## Calculated band gap, effective electron mass and mean nearest-neighbour distance of crystals that contain magnesium

Below are 12 crystals that contain magnesium with their band gap, effective electron mass and mean nearest-neighbour distance, calculated with PBE+D3 using VASP. The mean atomic mass is not a calculated result. It follows from the formula. Some of these crystals exist only on paper. Whether the others can all be made is not something these calculations show.

```
crystal             mean atomic mass (u)  band gap (eV)  electron mass (mₑ)  mean nearest-neighbour distance (Å)
Mg2Ge2SeC2S (Fmm2)                  41.1            0.5               0.354                                2.139
Mg3P2 (P-3m1)                       27.0            1.2               0.338                                2.568
Mg4CdO5 (Immm)                      29.0            2.3               0.320                                2.102
Mg3ZnSe4 (Cmmm)                     56.8            0.4               0.240                                2.693
Mg4ZnO5 (Immm)                      24.3            3.3               0.335                                2.103
MgCdSn2O6 (R3)                      47.0            1.7               0.224                                2.084
MgGeCS (Pmm2)                       35.3            0.5               0.377                                2.118
CaMg4O5 (Immm)                      21.7            4.2               0.348                                2.110
MgZnTe2 (P3m1)                      86.2            1.4               0.125                                2.690
Mg4HgO5 (Immm)                      37.8            0.8               0.314                                2.095
MgZn2CdO4 (Amm2)                    41.4            0.8               0.185                                2.007
CaMgAsI (Pmm2)                      66.6            1.1               0.210                                2.719
```

Where the mean atomic mass is higher, the effective electron mass is usually smaller. Mg2Ge2SeC2S and Mg4CdO5 are an exception. Mg2Ge2SeC2S has a higher mean atomic mass than Mg4CdO5 (41.1 u and 29.0 u), but a larger effective electron mass (0.354 mₑ and 0.320 mₑ). Another exception is MgGeCS compared with Mg4ZnO5. Its mean atomic mass is higher, 35.3 u against 24.3 u. Its effective electron mass, at 0.377 mₑ, is nonetheless larger than that of Mg4ZnO5, at 0.335 mₑ.